### Calculated volume per atom and formation energy of crystals that contain lead

We compute the volume per atom and formation energy of 11 crystals that contain lead with PBE, using the unnamed code, and collect the results in the table below.

| crystal | structure | volume per atom (Å³) | formation energy (eV/atom) |
|---|---|---|---|
| Cd2Sn2PbS5 | I4/mmm | 23.897 | −0.47 |
| SnPbCl4 | Pmn2_1 | 28.754 | −1.12 |
| BaSr2Pb3O9 | P-3m1 | 16.055 | −1.60 |
| Si2Ge4SnPb | Pm | 26.536 | 0.16 |
| TiSnPb2S6 | Pmm2 | 26.583 | −0.60 |
| LaNbAlPbO6 | P4/nmm | 12.471 | −2.55 |
| Sr2HfPbO6 | P4/mmm | 14.933 | −2.43 |
| NbSnPb2O6 | Pmm2 | 16.458 | −1.68 |
| AuHgPb8 | C222 | 31.159 | 0.01 |
| Cs2RbPb3I9 | P-3m1 | 52.165 | −1.12 |
| ZnPbTe2 | I4/mcm | 29.008 | −0.29 |

Of all entries, Cs2RbPb3I9 shows the largest volume per atom, at 52.165 Å³, while LaNbAlPbO6 shows the smallest volume per atom, at 12.471 Å³. A larger volume per atom mostly goes with a higher formation energy in this set.

Cs2RbPb3I9 and Si2Ge4SnPb illustrate a departure: the volume per atom is 52.165 Å³ for Cs2RbPb3I9 and 26.536 Å³ for Si2Ge4SnPb, but the formation energy of Cs2RbPb3I9 (−1.12 eV/atom) is lower than that of Si2Ge4SnPb (0.16 eV/atom). The trend also fails for SnPbCl4 relative to Cd2Sn2PbS5. For SnPbCl4 we obtain a volume per atom of 28.754 Å³ and a formation energy of −1.12 eV/atom, and for Cd2Sn2PbS5 the values are 23.897 Å³ and −0.47 eV/atom. Thus SnPbCl4 has the larger volume per atom but the lower formation energy. We split the table into the 4 crystals that contain oxygen and the others. Their mean volume per atom is 14.979 Å³ and 31.157 Å³, respectively.

Such calculations cannot tell whether each crystal is accessible in practice. Some of the structures exist only on paper.